Listed below are 7 crystals that contain sulfur together with their formation energy and mean nearest-neighbour distance, as calculated in Quantum ESPRESSO 7.5 at the PBEsol level.

<table>
<tr><th>crystal</th><th>structure</th><th>formation energy (eV/atom)</th><th>mean nearest-neighbour distance (Å)</th></tr>
<tr><td>Ba4SO3</td><td>Pm-3m</td><td>-2.29</td><td>2.894</td></tr>
<tr><td>K2S</td><td>antifluorite</td><td>-1.09</td><td>3.165</td></tr>
<tr><td>Pb4Se3S</td><td>Pm-3m</td><td>-0.54</td><td>3.026</td></tr>
<tr><td>YPb2PS6</td><td>Fm-3m</td><td>-0.49</td><td>2.472</td></tr>
<tr><td>Cd2Sn2SeS3</td><td>Cm</td><td>-0.48</td><td>2.723</td></tr>
<tr><td>Fe2TeSeS2</td><td>Pm</td><td>-0.44</td><td>2.287</td></tr>
<tr><td>Au2S3</td><td>Fdd2</td><td>0.02</td><td>2.349</td></tr>
</table>

As a general trend, a crystal with a higher formation energy tends to have a smaller mean nearest-neighbour distance. One case running against this is K2S, whose formation energy (-1.09 eV/atom) exceeds that of Ba4SO3 (-2.29 eV/atom) while its mean nearest-neighbour distance (3.165 Å) is larger than that of Ba4SO3 (2.894 Å). Of the crystals listed, Au2S3 has the highest formation energy (0.02 eV/atom) and Ba4SO3 the lowest (-2.29 eV/atom).